The effective hole mass, bulk modulus and minimum direct gap in this table were calculated for 6 crystals of two elements with PBE. The calculations were run in GPAW.

| crystal | hole mass (mₑ) | bulk modulus (GPa) | minimum direct gap (eV) |
|---|---|---|---|
| GeTe (rock salt) | 0.03 | 49.3 | 0.35 |
| SiSn (zinc blende) | 0.06 | 56.1 | 0.40 |
| Mg3As2 (P-3m1) | 0.16 | 53.3 | 0.87 |
| Ga2Te3 (Cc) | 0.21 | 20.2 | 0.75 |
| CaS (rock salt) | 0.51 | 57.2 | 3.21 |
| CaO (rock salt) | 0.87 | 105.1 | 4.07 |

Taken as a whole, the table shows a tendency for the bulk modulus to be higher in crystals whose minimum direct gap is larger. Mg3As2 goes against this trend. Its minimum direct gap is larger than that of SiSn, 0.87 eV against 0.40 eV. Yet its bulk modulus is lower, 53.3 GPa against 56.1 GPa. At 105.1 GPa, the bulk modulus of CaO is the highest listed here. The lowest value, 20.2 GPa, is that of Ga2Te3.